## Computed maximum atomic spin moment and mean nearest-neighbour distance of crystals that contain nitrogen

Listed below are 12 crystals that contain nitrogen together with their maximum atomic spin moment and mean nearest-neighbour distance. The values come from PBE calculations performed in GPAW.

<table>
<tr><th>crystal</th><th>max. spin moment of an atom (μB)</th><th>mean nearest-neighbour distance (Å)</th></tr>
<tr><td>TaFeN2 (P-6m2)</td><td>3.010</td><td>2.1727</td></tr>
<tr><td>Mn3NiN (P-4m2)</td><td>2.769</td><td>2.0526</td></tr>
<tr><td>ZrCrN2 (P4/mmm)</td><td>2.658</td><td>2.1985</td></tr>
<tr><td>TiCrN2 (P4/mmm)</td><td>2.321</td><td>2.0912</td></tr>
<tr><td>TiCrN2 (P3m1)</td><td>2.023</td><td>1.9488</td></tr>
<tr><td>SrFeS2N (P4/mmm)</td><td>1.613</td><td>2.3010</td></tr>
<tr><td>CoSnN2 (P3m1)</td><td>1.542</td><td>2.0075</td></tr>
<tr><td>CrWN2 (P-6m2)</td><td>1.266</td><td>2.1254</td></tr>
<tr><td>Ni4N (Pm-3m)</td><td>0.696</td><td>2.0183</td></tr>
<tr><td>Cr3PtN (Pm-3m)</td><td>0.430</td><td>2.0779</td></tr>
<tr><td>ZrTiN2 (P-6m2)</td><td>0.330</td><td>2.1971</td></tr>
<tr><td>RbScCuN2 (P-4m2)</td><td>0.231</td><td>2.2937</td></tr>
</table>

The maximum atomic spin moment is largest for TaFeN2 and smallest for RbScCuN2, with values of 3.010 μB and 0.231 μB respectively. Comparing the mean nearest-neighbour distance with the maximum atomic spin moment across the table reveals no consistent pattern.